## Computed effective hole mass and band gap of crystals that contain aluminium

This table lists the effective hole mass and band gap of 10 crystals that contain aluminium. All values were calculated with AM05 in VASP 6.6.1.

\begin{tabular}{lrrr}
\hline
crystal & structure & hole mass (mₑ) & band gap (eV) \\
\hline
Sc2AlIn2N5 & R-3m & 0.6 & 1.3 \\
AlGaInAs3 & C222\_1 & 0.1 & 0.5 \\
Al2GaSb2As & P3m1 & 0.1 & 0.4 \\
Al3InSb2AsP & Cm & 0.2 & 0.8 \\
AlBN2 & P3m1 & 0.8 & 4.1 \\
YV2AlO8 & I-4 & 1.7 & 2.0 \\
AlB2PN2 & I-4m2 & 0.4 & 0.8 \\
AlInSe2 & Pmn2\_1 & 0.4 & 1.3 \\
AlGa2N3 & P3m1 & 0.5 & 2.4 \\
ScAlIn2N4 & Cm & 1.4 & 1.4 \\
\hline
\end{tabular}

Compare the effective hole mass with the band gap. On the whole, a larger effective hole mass comes with a larger band gap. The tendency does not always hold. For YV2AlO8 the effective hole mass is 1.7 mₑ, for AlBN2 it is 0.8 mₑ. The band gap of YV2AlO8 is 2.0 eV, which is smaller than the 4.1 eV of AlBN2. The 3 crystals that contain arsenic have a mean band gap of 0.6 eV. For the others the mean is 1.9 eV. Of all crystals here, AlBN2 has the largest band gap: 4.1 eV. Al2GaSb2As has the smallest band gap: 0.4 eV.